# Outward shift of the neighbours and maximum gap near the Fermi level computed for a set of zirconium vacancies

Each of the 8 zirconium vacancies in the table was calculated with PBE in the unnamed plane-wave code, and the table gives the resulting outward shift of the neighbours and maximum gap near the Fermi level.

| crystal | crystal structure | defect | mean outward shift of neighbours (Å) | max. gap near the Fermi level (eV) |
|---|---|---|---|---|
| ZrO2 | Pca2_1 | Zr vacancy, cell of 23 atoms | 0.267 | 3.2 |
| Zr2N2O | P2_1/m | Zr vacancy (4-fold site), cell of 39 atoms | 0.100 | 1.0 |
| ZrHf3O8 | P-42m | Zr vacancy, cell of 47 atoms | 0.296 | 3.6 |
| Zr2Sn2SeS7 | Cm | Zr vacancy (next to 5 S and 1 Se), cell of 23 atoms | -0.170 | 0.7 |
| ZrSO | P4/nmm | Zr vacancy, cell of 47 atoms | 0.116 | 0.7 |
| ZrZnF6 | Fm-3m | Zr vacancy, cell of 31 atoms | 0.208 | 5.6 |
| Ba3Zr2O7 | I4/mmm | Zr vacancy, cell of 23 atoms | 0.121 | 2.7 |
| Zr3Hf3N4O6 | Cm | Zr vacancy (site 3 of 3), cell of 31 atoms | 0.145 | 2.0 |

In most pairs of crystals, the one with the larger maximum gap near the Fermi level also has the larger outward shift of the neighbours. The comparison of the Zr vacancy in Zr2N2O with the Zr vacancy in ZrSO runs against the tendency: the maximum gap near the Fermi level of the Zr vacancy in Zr2N2O is larger (1.0 eV against 0.7 eV), whereas its outward shift of the neighbours is smaller (0.100 Å against 0.116 Å).